# Table of mean nearest-neighbour distance, work function and density of states near the Fermi level for films that contain cobalt

Using SIESTA 5.4.2 with vdW-DF-C09, the mean nearest-neighbour distance, work function and density of states near the Fermi level were calculated for 6 films that contain cobalt. The table shows the results.

```
crystal                            film  mean nearest-neighbour distance (Å)  work function (eV)  DOS within 0.2 eV of the Fermi level (states/eV per atom)
FeCoRu(001)     12 Å, Ru at the surface                                 2.41                 5.4                                                        1.5
Fe2Co(001)      12 Å, Fe at the surface                                 2.40                 4.8                                                        0.9
MnFeCo(001)     12 Å, Mn at the surface                                 2.40                 4.8                                                        1.5
Co5Mo4Si6(110)   9 Å, Mo at the surface                                 2.31                 4.8                                                        0.9
CoSi2(110)       9 Å, Si at the surface                                 2.31                 4.9                                                        0.6
V4Co5Si6(110)     9 Å, V at the surface                                 2.30                 4.3                                                        0.7
```

FeCoRu(001) has the largest mean nearest-neighbour distance in the table, 2.41 Å, and V4Co5Si6(110) the smallest, 2.30 Å. A higher density of states near the Fermi level mostly goes with a larger mean nearest-neighbour distance in this table. Against this tendency, V4Co5Si6(110) has a higher density of states near the Fermi level than CoSi2(110) (0.7 states/eV per atom against 0.6 states/eV per atom) and still a smaller mean nearest-neighbour distance (2.30 Å against 2.31 Å).